Density, lattice parameter a and band gap for a set of crystals of space group P4/nmm that contain oxygen

The table lists the density, lattice parameter a and band gap of 8 crystals of space group P4/nmm that contain oxygen, calculated with PBE+D3 in CP2K. The mean atomic mass depends only on the formula and is therefore not a calculated result.

| crystal | density (g/cm³) | a (Å) | band gap (eV) | mean atomic mass (u) |
|---|---|---|---|---|
| PbO | 8.8 | 4.0771 | 1.4 | 112 |
| CuBiTeO | 8.8 | 4.0439 | 0.0 | 104 |
| Bi2S2O | 7.4 | 3.9910 | 0.9 | 100 |
| LaCuSeO | 6.8 | 4.0476 | 1.6 | 74 |
| CdSnO2 | 6.4 | 4.0931 | 1.1 | 66 |
| CuSnO2 | 5.9 | 3.8575 | 0.0 | 54 |
| MgSnO2 | 4.7 | 3.9368 | 1.6 | 44 |
| LiHO | 1.6 | 3.5690 | 4.2 | 8 |

Of all crystals in the table, CdSnO2 has the largest lattice parameter a, at 4.0931 Å. LiHO has the smallest, at 3.5690 Å. For most crystals in the table, a larger lattice parameter a corresponds to a higher mean atomic mass. CdSnO2 has a larger lattice parameter a than CuBiTeO (4.0931 Å against 4.0439 Å), but its mean atomic mass is lower (66 u against 104 u). PbO and CdSnO2 differ little in lattice parameter a (4.0771 Å against 4.0931 Å) but clearly in mean atomic mass (112 u against 66 u). Band gaps calculated with PBE+D3 are usually smaller than measured ones.